Crystals of space group I-42m: elastic constant C11 and minimum optical phonon frequency

We used the unnamed code with r2SCAN to calculate the elastic constant C11 and minimum optical phonon frequency of 7 crystals of space group I-42m. The table shows the values.

| crystal | C11 (GPa) | min. optical phonon at Γ (cm⁻¹) |
|---|---|---|
| ZnCu2GeSe4 | 93 | 62.8 |
| Cu3AsS4 | 112 | 75.0 |
| TaCu3S4 | 108 | 68.0 |
| ZnCu2GeTe4 | 77 | 55.3 |
| Mg2GaAgSe4 | 69 | 47.0 |
| Na3BiO4 | 53 | 137.2 |
| Cu2ZnSnS4 | 103 | 75.2 |

The minimum optical phonon frequency is highest for Na3BiO4 and lowest for Mg2GaAgSe4. No clear relation between the elastic constant C11 and the minimum optical phonon frequency is apparent in these data.